## Table of lattice parameter a, density and formation energy, crystals of space group P2_1/m that contain tellurium

Below, 7 crystals of space group P2_1/m that contain tellurium with their lattice parameter a, density and formation energy, each value calculated at the PET-MAD-S 1.6 level in UPET.

| crystal | a (Å) | density (g/cm³) | formation energy (eV/atom) |
|---|---|---|---|
| Sb2Te2S | 7.2588 | 5.5 | −0.154 |
| Sb2Te2Se | 7.3142 | 5.9 | −0.175 |
| NbBiTe4 | 6.8762 | 7.1 | −0.245 |
| NbMoTe3 | 7.1782 | 7.7 | −0.328 |
| Pb3TeSe2 | 7.7183 | 8.0 | −0.623 |
| LaAsTe3 | 6.0181 | 6.4 | −0.898 |
| RbHfAgTe3 | 9.3212 | 6.4 | −0.941 |

The lattice parameter a of RbHfAgTe3 is the largest in the set (9.3212 Å), and that of LaAsTe3 is the smallest (6.0181 Å). There is no discernible trend of lattice parameter a with formation energy among these entries.